I calculated the maximum zone-centre phonon frequency without LO shift, density and lattice parameter a of 16 crystals with the Heusler structure with PET-OMat-S in UPET, and the results are in the table below.

```
crystal  max. phonon at Γ, no LO shift (cm⁻¹)  density (g/cm³)  a (Å)
MgInNi2                                275.14              7.2   6.17
Li2SnPb                                255.79              6.5   7.03
In2NiSn                                108.02              7.7   7.06
NaLi2As                                317.52              2.8   6.43
FeNi2Sb                                187.35              9.1   6.00
Zr2HfGa                                165.20              8.7   6.90
MnPd2Sb                                150.40              9.6   6.47
KNa2P                                  161.37              2.0   7.27
TaNbAl2                                290.93              8.1   6.46
CsNa2P                                 138.73              3.1   7.65
MnRh2Ge                                228.59              9.9   6.07
Ni2CuW                                 237.73             12.3   5.81
Ba2AgSb                                 86.39              5.7   8.39
NaSrIn2                                139.43              4.7   7.86
Mn2ReSi                                304.55             11.3   5.76
Li2InCu                                375.47              5.1   6.29
```

On the whole, the lattice parameter a tends to be smaller where the density is higher. In2NiSn and NaLi2As go against this. The density of In2NiSn is higher (7.7 g/cm³ against 2.8 g/cm³), but its lattice parameter a is larger than that of NaLi2As (7.06 Å against 6.43 Å). If you separate the 4 crystals that contain sodium from the others, the mean density comes to 3.1 g/cm³ for them and 8.4 g/cm³ for the rest. The density ranges from 2.0 g/cm³ for KNa2P to 12.3 g/cm³ for Ni2CuW.